**Computed lattice parameter a, band gap and formation energy of selected crystals of space group Pmm2 that contain phosphorus**

Below are the lattice parameter a, band gap and formation energy of 9 crystals of space group Pmm2 that contain phosphorus. They were calculated, not measured. The method was LDA, and the program was GPAW 26.7.0. The column of mean atomic mass was not calculated. It is derived from each formula.

| crystal | mean atomic mass (u) | a (Å) | band gap (eV) | formation energy (eV/atom) |
|---|---|---|---|---|
| In4SbAs2P | 95.23 | 4.286 | 0.000 | -0.17 |
| SrPbPI | 113.17 | 4.172 | 0.000 | -0.68 |
| In4AsP3 | 78.39 | 4.149 | 0.330 | -0.22 |
| GaIn3As3P | 83.74 | 4.147 | 0.000 | -0.23 |
| Al4SbAsP2 | 45.82 | 3.994 | 0.464 | -0.42 |
| Al4SbP3 | 40.33 | 3.958 | 0.403 | -0.46 |
| Al4As3P | 45.46 | 3.953 | 1.181 | -0.50 |
| Al3InAsP3 | 45.45 | 3.946 | 1.241 | -0.47 |
| Al4AsP3 | 34.47 | 3.880 | 1.194 | -0.57 |

The mean atomic mass and the lattice parameter a tend to rise together. This holds for most, though not necessarily all, entries. Compare SrPbPI with In4SbAs2P. SrPbPI has the higher mean atomic mass of the two, 113.17 u against 95.23 u. Its lattice parameter a is still smaller, 4.172 Å against 4.286 Å. This pair is an exception.